## Crystals that contain bromine: band gap and elastic constant C33

This table holds 9 crystals that contain bromine. The band gap and elastic constant C33 shown for each were calculated with PBEsol in VASP.

\begin{tabular}{lrr}
\hline
crystal & band gap (eV) & C33 (GPa) \\
\hline
Ti2BrN (P-6m2) & 0.00 & 297.11 \\
CuBr (wurtzite) & 0.47 & 88.56 \\
RbTiPBr2 (P-6m2) & 0.00 & 83.80 \\
RbSn2AsBr2 (P-6m2) & 0.00 & 62.03 \\
La2I3Br3 (P-6) & 2.60 & 51.05 \\
In3IBr2 (P-6m2) & 0.72 & 35.70 \\
AuBr (I4\_1/amd) & 1.65 & 35.57 \\
Rb2Li2Br2O (I4/mmm) & 2.04 & 28.84 \\
Rb2PdBr4 (P4/mmm) & 1.31 & 18.91 \\
\hline
\end{tabular}

In most cases, the crystals whose elastic constant C33 is higher are those whose band gap is smaller. Among the exceptions I count La2I3Br3 and Rb2PdBr4. Here the crystal with the higher elastic constant C33, La2I3Br3 (51.05 GPa against 18.91 GPa), has the larger band gap (2.60 eV against 1.31 eV).

Keep in mind that these calculations say nothing about whether each crystal can actually be made. Some are known only on paper.